Here, 20 point defects in crystals that contain silicon are listed with their density of states near the Fermi level and substitution energy. Each value was computed with PBEsol in VASP.

| crystal | crystal structure | defect | DOS within 0.4 eV of the Fermi level (states/eV per atom) | substitution energy (eV) |
|---|---|---|---|---|
| Si3C | Pm | Al-doped, cell of 24 atoms | 0.13 | -0.564 |
| TaNbSi2 | Pmm2 | Pb-doped, cell of 32 atoms | 0.46 | 3.460 |
| CoNi2Si6 | P-3m1 | Ge-doped, cell of 36 atoms | 0.22 | 0.743 |
| Co3PdSi4 | R3 | Al-doped, cell of 32 atoms | 0.39 | 2.493 |
| Zr2Ti2Si3Ge | Pm | Sb-doped, cell of 32 atoms | 0.45 | 1.418 |
| LaNiSi | I4_1md | Co-doped, −1.5% biaxial strain in the (001) plane, cell of 30 atoms | 0.81 | 0.441 |
| HfSiO | P4/nmm | Se-doped, cell of 24 atoms | 0.24 | 3.909 |
| Ni4Pt4Si5Ge3 | Pm | Fe-doped, cell of 32 atoms | 0.28 | -0.081 |
| Ta5Si3 | I4/mcm | Ga-doped, cell of 32 atoms | 0.32 | 0.598 |
| Si5Ge5SnC | Pm | In-doped, cell of 24 atoms | 0.12 | -0.693 |
| W4Si5Ge3 | Cm | Mo-doped, cell of 36 atoms | 0.18 | -0.586 |
| BaPtSi3 | I4mm | K-doped, cell of 25 atoms | 0.32 | 1.953 |
| ZrCo2Si2 | I4/mmm | Mo-doped, cell of 25 atoms | 0.59 | 2.702 |
| Si4Ge3Sn | P3m1 | P-doped, cell of 32 atoms | 0.15 | -0.056 |
| SiSn | Cm | N-doped, cell of 32 atoms | 0.19 | -0.062 |
| TaSi2 | P6_422 | Ni-doped, cell of 27 atoms | 0.32 | 0.779 |
| WSi2 | I4/mmm | Ce-doped, cell of 27 atoms | 0.35 | 3.723 |
| Si3Ge4Sn | R3m | In-doped, cell of 32 atoms | 0.09 | 0.178 |
| PdPt3Si4 | Pm | Ni-doped, cell of 32 atoms | 0.27 | 0.341 |
| Ti3VSi8 | C222 | Ta-doped, cell of 24 atoms | 0.31 | 0.315 |

The substitution energy ranges from -0.693 eV for In-doped Si5Ge5SnC to 3.909 eV for Se-doped HfSiO. The columns for substitution energy and density of states near the Fermi level show a trend. The density of states near the Fermi level mostly increases as the substitution energy increases. Comparing Se-doped HfSiO and Co-doped LaNiSi shows an exception. The substitution energy is higher for Se-doped HfSiO (3.909 eV) than for Co-doped LaNiSi (0.441 eV). The density of states near the Fermi level, however, is lower for Se-doped HfSiO (0.24 states/eV per atom) than for Co-doped LaNiSi (0.81 states/eV per atom). The defect energies assume exchange of atoms with the pure elements. The defects themselves are neutral.